### Calculated lattice parameter a and density of crystals of the CsCl type

Calculations with revPBE in VASP were made for 10 crystals of the CsCl type, and the lattice parameter a and density obtained from them are listed below. The column with the mean atomic mass did not come from the calculations but from the formulas.

```
crystal,a (Å),mean atomic mass (u),density (g/cm³)
AlPt,3.10,111.03,12.4
LiMg,3.47,15.62,1.2
AlRu,3.02,64.03,7.8
NbW,3.25,138.37,13.4
FeNi,2.87,57.27,8.0
ScPt,3.33,120.02,10.8
RuGe,3.05,86.85,10.2
TiMo,3.18,71.91,7.4
TaMo,3.24,138.45,13.5
WMo,3.17,139.90,14.5
```

The values of the lattice parameter a spanned the range between FeNi, with 2.87 Å, and LiMg, with 3.47 Å. Across these crystals, the mean atomic mass did not follow the lattice parameter a in any recognisable way. With a lattice parameter a of 3.18 Å for TiMo and 3.17 Å for WMo, the two were almost equal in this respect, yet their mean atomic mass differed clearly, at 71.91 u against 139.90 u.